**Calculated distance to the site's neighbours and density of states near the Fermi level of point defects in crystals that contain strontium**

Below are 14 point defects in crystals that contain strontium with their distance to the site's neighbours and density of states near the Fermi level. The values come from calculations with PBE, run in GPAW.

| crystal | crystal structure | defect | mean distance to neighbours (Å) | DOS within 0.4 eV of the Fermi level (states/eV per atom) |
|---|---|---|---|---|
| SrAl4 | I4/mmm | Y-doped, cell of 25 atoms | 3.46 | 0.343 |
| SrAg5 | P6/mmm | 25% K | 3.60 | 0.337 |
| SrCaAl4Si4 | P2/m | 12.5% In | 2.67 | 0.137 |
| Sr2VReO6 | Fm-3m | 16.7% N | 1.87 | 0.374 |
| SrHg2Si2 | Imm2 | 12.5% Al, −1.2% biaxial strain in the (001) plane | 2.64 | 0.314 |
| SrPtSi | P2_13 | 12.5% Ca | 3.65 | 0.270 |
| SrGa2H2 | P-3m1 | Zr-doped, cell of 40 atoms | 2.20 | 0.155 |
| SrCuO2 | Cmcm | 25% P | 2.22 | 0.276 |
| SrLaCuO4 | I4mm | 25% N | 2.19 | 0.492 |
| SrFeNO2 | P4/mmm | 25% C | 1.80 | 0.477 |
| SrNbRu2Si2 | P4mm | 25% Bi | 2.83 | 0.594 |
| BaSrZn2Ge2 | P-6m2 | Y-doped, cell of 24 atoms | 3.41 | 0.428 |
| SrCuP | P6_3/mmc | 25% Cd | 2.43 | 0.267 |
| SrGa2 | P6/mmm | Ca-doped, cell of 24 atoms | 3.45 | 0.454 |

The density of states near the Fermi level is highest for SrNbRu2Si2 with 25% Bi (0.594 states/eV per atom) and lowest for SrCaAl4Si4 with 12.5% In (0.137 states/eV per atom). No clear link between density of states near the Fermi level and distance to the site's neighbours appears in these data.